This page lists the distance to the site's neighbours and change in volume per atom of 9 point defects in crystals that contain oxygen. I calculated all values with r2SCAN in VASP.

| crystal | crystal structure | defect | mean distance to neighbours (Å) | change in volume (%) |
|---|---|---|---|---|
| NaIO4 | I4_1/a | N-doped, cell of 24 atoms | 1.9018 | 1.190 |
| Ir3RuO8 | C2/m | 6.25% N | 1.9350 | -0.006 |
| SrTiO3 | cubic perovskite | W-doped, cell of 40 atoms | 1.9425 | 0.994 |
| MgCr4CoO8 | F-43m | 12.5% N | 1.9452 | -0.890 |
| Ag5Pb2O6 | P-31m | 16.7% Al | 1.9558 | -4.478 |
| KSnO3 | P4mm | 25% Pb | 2.1197 | 2.419 |
| Ti2N2O | Cc | 25% C | 2.1443 | 2.662 |
| CoCO3 | R-3c | In-doped, cell of 40 atoms | 2.1591 | 2.630 |
| Ta2O5 | Pmmn | 10% As | 2.5330 | 9.420 |

Where the distance to the site's neighbours is larger, the change in volume per atom is usually larger too. One case against the trend: for Ag5Pb2O6 with 16.7% Al the distance to the site's neighbours is 1.9558 Å and the change in volume per atom is -4.478 %, for N-doped NaIO4 the distance to the site's neighbours is 1.9018 Å and the change in volume per atom is 1.190 %. The larger distance to the site's neighbours here comes with the smaller change in volume per atom. The largest distance to the site's neighbours in the table belongs to Ta2O5 with 10% As (2.5330 Å), the smallest to N-doped NaIO4 (1.9018 Å).